A table of lattice parameter c, lattice parameter b and band gap for crystals of space group Cmcm that contain oxygen

For 8 crystals of space group Cmcm that contain oxygen, the lattice parameter c, lattice parameter b and band gap were calculated with PBE+U in SIESTA, and the results are collected below. The mean atomic mass in the table is not a result of the calculations but follows directly from the formula.

```
crystal  mean atomic mass (u)  c (Å)   b (Å)  band gap (eV)
MnSO4                   25.17  6.899  8.0572            3.6
TaNbO5                  50.55  7.484  9.6011            1.2
TaVO5                   44.56  7.145  9.0331            1.0
CuSeO4                  34.42  6.700  8.0276            0.2
CdSeO4                  42.56  7.423  8.2804            1.4
FeSO4                   25.32  6.609  8.0335            2.4
TiSiO4                  23.32  6.322  7.9772            2.0
MgSeO4                  27.88  6.678  8.2959            2.2
```

The band gap ranges from 0.2 eV for CuSeO4 up to 3.6 eV for MnSO4. Crystals with a higher mean atomic mass tend to have a smaller band gap. Not every pair fits, however. Compared with CuSeO4, TaNbO5 has the higher mean atomic mass, 50.55 u against 34.42 u, and still its band gap of 1.2 eV is larger than the 0.2 eV of CuSeO4.